**Lattice parameters a of crystals with the zinc-blende structure**

Calculated lattice parameters a are tabulated for 13 crystals with the zinc-blende structure. Calculations were done with PBE in VASP. Mean atomic masses are taken from the formulas, not from the calculations.

| crystal | mean atomic mass (u) | a (Å) |
|---|---|---|
| TlI | 165.6 | 7.94 |
| TlBr | 142.1 | 7.50 |
| TlCl | 119.9 | 7.20 |
| TlF | 111.7 | 6.15 |
| HfSi | 103.3 | 6.05 |
| GeTe | 100.1 | 6.76 |
| CuI | 95.2 | 6.08 |
| CuBr | 71.7 | 5.73 |
| TiGe | 60.2 | 5.85 |
| NiS | 45.4 | 5.05 |
| GaO | 42.9 | 3.43 |
| CrSi | 40.0 | 5.47 |
| LiCl | 21.2 | 5.51 |

A larger lattice parameter a mostly goes with a higher mean atomic mass here. Compare LiCl (lattice parameter a 5.51 Å, mean atomic mass 21.2 u) with NiS (lattice parameter a 5.05 Å, mean atomic mass 45.4 u). LiCl has the larger lattice parameter a, yet the lower mean atomic mass.

The lattice parameter a ranges from 3.43 Å for GaO to 7.94 Å for TlI. The lattice parameter a increases at each step down the group: TlF 6.15 Å, TlCl 7.20 Å, TlBr 7.50 Å, TlI 7.94 Å.